Below, 10 crystals with the hcp structure are compared by their lattice parameter a and density of states near the Fermi level, each calculated with r2SCAN as implemented in VASP 6.6.1.

```
crystal	a (Å)	DOS within 0.2 eV of the Fermi level (states/eV per atom)
Be	2.267	0.06
Al	2.820	0.39
Li	3.109	0.45
Na	3.720	0.45
K	4.720	0.72
Rb	5.086	0.83
Ni	2.443	1.51
V	2.601	1.69
Ce	3.085	2.28
Tm	3.610	2.84
```

Of all entries, Rb shows the largest lattice parameter a, 5.086 Å, and Be the smallest, 2.267 Å. Within this table, the density of states near the Fermi level and the lattice parameter a show no clear relation to each other.